We report the defect formation energy and density of states near the Fermi level of 15 point defects in crystals that contain titanium. The values were obtained from r2SCAN calculations in VASP 6.6.1.

```
crystal	crystal structure	defect	defect formation energy (eV)	DOS within 0.4 eV of the Fermi level (states/eV per atom)
TiTaAl2	C2/m	Ta-on-Al antisite (next to 4 Al, 4 Ta and 4 Ti), cell of 36 atoms	0.96	0.6
Ti3NbSi4	Pmmm	Nb-on-Ti antisite (next to 8 Si and 4 Ti), cell of 32 atoms	0.33	0.6
Ti5Ge3O	P6_3/mcm	O vacancy, cell of 35 atoms	5.00	0.6
TiTa3Nb2C3	Cm	Ta vacancy (site 3 of 3), cell of 26 atoms	5.08	0.5
TiIrSi2	P2_1/m	Ir-on-Si antisite (6-fold site), cell of 32 atoms	0.15	0.5
Ti3Al8W	Amm2	Al-on-Ti antisite (site 3 of 3), cell of 36 atoms	1.59	0.5
TiB	Pnma	O interstitial, cell of 33 atoms	-2.59	0.4
Hf4Ti3IrSi8	Pm	Hf-on-Ti antisite (site 1 of 3), cell of 32 atoms	-0.06	0.4
Ti4TaC4	I4/m	Ta vacancy, cell of 35 atoms	4.57	0.3
Zr2Hf2TiN5	R3m	H interstitial, cell of 41 atoms	1.38	0.3
TiW2CN2	P-6m2	C-on-N antisite, cell of 24 atoms	1.66	0.3
ZrTi2N3	I4/mmm	Ti vacancy, cell of 29 atoms	2.36	0.3
HfTi3C2N2	Pmmm	N vacancy (next to 2 Hf and 4 Ti), cell of 31 atoms	3.22	0.3
ZrTi3C3N	R3m	C vacancy (site 1 of 3), cell of 31 atoms	1.56	0.2
Ti4C3N	Pm-3m	C-on-N antisite, cell of 32 atoms	1.98	0.2
```

Across the table, the defect formation energy spans from -2.59 eV for the O interstitial in TiB up to 5.08 eV for the Ta vacancy in TiTa3Nb2C3. In this table, the density of states near the Fermi level and the defect formation energy show no clear relation.